**Comparison of band gaps across crystals that contain potassium**

Calculations with LAK in VASP 6.6.1 gave the band gaps of the 8 crystals that contain potassium shown below. The structures used here are those obtained by relaxation with PBE. The mean atomic mass follows directly from each formula and is not a calculated quantity.

```
crystal           band gap (eV)  mean atomic mass (u)
KZrAuS3 (Cmcm)            1.025                 70.58
KNaZn2F6 (Fm-3m)          4.222                 30.68
KNi2Se2 (I4/mmm)          0.000                 62.89
KCuWN2 (P-4m2)            0.000                 62.90
K2Ba3Sr3 (R3m)            0.000                 94.13
KLaTe2 (R-3m)             2.070                108.30
KTlBr2 (P-3m1)            3.758                100.82
KTaSO2 (P4mm)             2.892                 56.82
```

Knowing the mean atomic mass of a crystal in this table says little about its band gap.